# Crystals of three elements: computed density, volume per atom and density of states near the Fermi level

Collected here are the density, volume per atom and density of states near the Fermi level of 9 crystals of three elements, as obtained from PBE calculations in VASP.

```
crystal   structure  density (g/cm³)  volume per atom (Å³)  DOS within 0.2 eV of the Fermi level (states/eV per atom)
Ga3BSb4         R3m            5.433                  27.0                                                      0.049
LiBiS3         R-3c            4.476                  23.2                                                      0.983
GaIr2Bi       P-6m2           14.136                  19.5                                                      0.456
Ta3Al2W3        R32           14.454                  16.5                                                      0.857
Al4CoCu      P4/mmm            4.075                  15.6                                                      0.503
CoCuP         P-62m            7.401                  11.5                                                      0.741
Ta4VC5         R-3m           12.812                  10.8                                                      0.397
Nb2MoN3        Immm            8.456                  10.6                                                      0.582
ZrV2N3        P-3m1            6.594                   9.9                                                      0.744
```

The density spans from 4.075 g/cm³ for Al4CoCu up to 14.454 g/cm³ for Ta3Al2W3. Comparing density with volume per atom across the table reveals no clear pattern. Dividing the mean atomic mass by the volume per atom gives the density. When these are expressed in u and Å³, the result times 1.6605 is the density in g/cm³.

As a rule, volumes calculated with PBE are slightly too large, which leads to densities that are slightly too low.